Crystals that contain iodine: calculated effective electron mass, minimum direct gap, Poisson's ratio and density

The following table summarizes the effective electron mass, minimum direct gap, Poisson's ratio and density calculated for 8 crystals that contain iodine, where every calculation used PBE in CP2K.

| crystal | structure | electron mass (mₑ) | minimum direct gap (eV) | Poisson's ratio | density (g/cm³) |
|---|---|---|---|---|---|
| In2ICl | P4/mmm | 0.372 | 1.028 | 0.3327 | 4.10 |
| InI | CsCl type | 0.300 | 1.289 | 0.3469 | 5.20 |
| TlPbI3 | cubic perovskite | 0.163 | 1.334 | 0.3337 | 5.07 |
| Tl2ICl | P4/mmm | 0.400 | 1.921 | 0.3191 | 5.79 |
| TlI | CsCl type | 0.312 | 2.094 | 0.3246 | 6.89 |
| RbI | CsCl type | 0.284 | 3.421 | 0.2934 | 3.88 |
| KI | CsCl type | 0.289 | 3.472 | 0.3178 | 3.38 |
| CsRbICl | R3m | 0.389 | 3.779 | 0.2764 | 3.25 |

The minimum direct gap tends to decrease as the Poisson's ratio increases, so that crystals whose Poisson's ratio is higher mostly show a smaller minimum direct gap. For InI and In2ICl the tendency does not hold. With 0.3469, the Poisson's ratio of InI is higher than the 0.3327 of In2ICl, yet its minimum direct gap, 1.289 eV, is larger than 1.028 eV. Although Tl2ICl and KI have nearly the same Poisson's ratio (0.3191 and 0.3178), their minimum direct gaps differ clearly, at 1.921 eV and 3.472 eV. Of all entries, InI shows the highest Poisson's ratio, 0.3469, and CsRbICl the lowest, 0.2764. Volumes calculated with PBE are usually slightly larger than measured, so the resulting densities are slightly too low.